Below are the basal-plane lattice thermal conductivity at 300 K, elastic constant C12, transverse speed of sound and effective electron mass of 7 crystals of space group I-4 that contain sulfur. All values were calculated with PBEsol in VASP.

\begin{tabular}{lrrrr}
\hline
crystal & basal-plane lattice thermal conductivity at 300 K (W/(m K)) & C12 (GPa) & transverse speed of sound (km/s) & electron mass (mₑ) \\
\hline
ZnGa2S4 & 11.46 & 34 & 2.806 & 0.2 \\
LiGeBS4 & 7.78 & 17 & 2.854 & 1.0 \\
Ga2CdS4 & 6.87 & 27 & 2.367 & 0.2 \\
Al2CdS4 & 6.71 & 27 & 2.653 & 0.3 \\
LiBePS4 & 6.43 & 16 & 2.995 & 1.3 \\
Al2HgS4 & 3.23 & 27 & 2.341 & 0.2 \\
Ga2HgS4 & 3.03 & 28 & 2.139 & 0.2 \\
\hline
\end{tabular}

At the top of the range in elastic constant C12 stood ZnGa2S4 with 34 GPa, and at the bottom LiBePS4 with 16 GPa. Crystals with a larger effective electron mass mostly had a lower elastic constant C12. Taken as a group, the 3 crystals that contain gallium averaged 30 GPa in elastic constant C12, the remaining ones 22 GPa.